Calculated values: surface energy and mean nearest-neighbour distance of films with (11-20) faces

This table covers 8 films with (11-20) faces. For each it gives surface energy and mean nearest-neighbour distance, as calculated with rigid-ion Morse using LAMMPS.

```
crystal         crystal structure    film  surface energy (J/m²)  mean nearest-neighbour distance (Å)
Al2O3(11-20)                  R-3   4.8 Å                  2.410                                 1.70
ZrGe2O6(11-20)              P-31m   9.8 Å                  2.122                                 1.86
ZnSnO3(11-20)                 R3c   8.0 Å                  1.962                                 1.98
MgGeO3(11-20)                 R-3   9.9 Å                  1.919                                 1.84
TiZnO3(11-20)                 R-3  10.1 Å                  1.725                                 1.89
MgZn3O4(11-20)               P3m1   4.9 Å                  1.274                                 1.93
Sc2O3(11-20)                  R3m  10.2 Å                  1.263                                 2.03
Mg3ZnO4(11-20)               P3m1   4.9 Å                  1.248                                 1.94
```

Crystals with a higher surface energy mostly have a smaller mean nearest-neighbour distance. Not every pair fits. For ZnSnO3(11-20) the surface energy is 1.962 J/m², for TiZnO3(11-20) it is 1.725 J/m², so ZnSnO3(11-20) has the higher surface energy. Its mean nearest-neighbour distance, 1.98 Å, is still larger than that of TiZnO3(11-20), 1.89 Å.